# Mean nearest-neighbour distance and band gap of crystals of 5 elements

Calculations with r2SCAN in VASP give the mean nearest-neighbour distance and band gap of the 11 crystals of 5 elements listed in the table below. Unlike the other columns, the mean atomic mass is not calculated but follows from the formula alone.

```
crystal               mean nearest-neighbour distance (Å)  mean atomic mass (u)  band gap (eV)
ZnCd2Hg3Te3S3 (Cm)                                 2.5428                 114.2           0.00
Ba4Ge2TeSe4S3 (Pm)                                 2.5566                  88.2           1.88
Zn4In2CuAgSe8 (Amm2)                               2.4774                  80.9           0.75
MnFe2CoNi6Pd6 (I4mm)                               2.5337                  76.0           0.00
AlNi2Cu3AgSn (Pmm2)                                2.6252                  70.2           0.00
ZnAg2HgAs2S6 (P1)                                  2.3384                  68.7           1.77
BaZrHfSnO6 (I-4)                                   2.2046                  62.2           3.06
BaSrHfSnO6 (I-4)                                   2.2003                  61.8           4.87
ZrTiSnPbO6 (Pmm2)                                  2.0144                  56.1           1.75
Zn3CdSi2Ge2O12 (P1)                                1.8598                  35.1           3.25
K2SrNiN6O12 (Fm-3)                                 1.5202                  22.8           1.87
```

A higher mean atomic mass mostly goes together with a larger mean nearest-neighbour distance in this table, although some crystals depart from this. ZnCd2Hg3Te3S3 is an exception: its mean atomic mass is higher than that of AlNi2Cu3AgSn (114.2 u against 70.2 u), yet its mean nearest-neighbour distance is smaller, 2.5428 Å against 2.6252 Å. Of all the crystals in the table, AlNi2Cu3AgSn has the largest mean nearest-neighbour distance, 2.6252 Å, and K2SrNiN6O12 the smallest, 1.5202 Å.